## Results for crystals of the ReO3 type: density and lattice parameter a

The table lists the density and lattice parameter a of 8 crystals of the ReO3 type, calculated with AM05 in SIESTA. Note on the mass column: these values follow from the formulas and are not calculated results.

\begin{tabular}{lrrr}
\hline
crystal & density (g/cm³) & a (Å) & mean atomic mass (u) \\
\hline
ScCl3 & 2.079 & 4.944 & 37.8 \\
ScF3 & 2.576 & 4.036 & 25.5 \\
YF3 & 2.945 & 4.349 & 36.5 \\
LaF3 & 3.208 & 4.663 & 49.0 \\
ScBr3 & 3.256 & 5.256 & 71.2 \\
InF3 & 3.901 & 4.182 & 43.0 \\
LuF3 & 4.923 & 4.277 & 58.0 \\
Cu3N & 6.262 & 3.786 & 51.2 \\
\hline
\end{tabular}

The mean atomic mass mostly follows the density: crystals with a higher density generally show a higher mean atomic mass. An exception can be seen in Cu3N and ScBr3. With a density of 6.262 g/cm³ against 3.256 g/cm³, Cu3N has the higher density, and still its mean atomic mass is lower: 51.2 u against 71.2 u for ScBr3.

With a volume per atom of 36.298 Å³, the atoms of ScBr3 are spread more widely than those of Cu3N at 13.566 Å³. This is why ScBr3 is the less dense of the two even though its atoms are heavier. The density ranges from 2.079 g/cm³ for ScCl3 to 6.262 g/cm³ for Cu3N. LaF3 and ScBr3 have nearly the same density (3.208 g/cm³ and 3.256 g/cm³), but clearly different values of mean atomic mass: 49.0 u and 71.2 u. Among the crystals, 3 contain scandium. Their mean density is 2.637 g/cm³, while the other crystals have a mean of 4.248 g/cm³.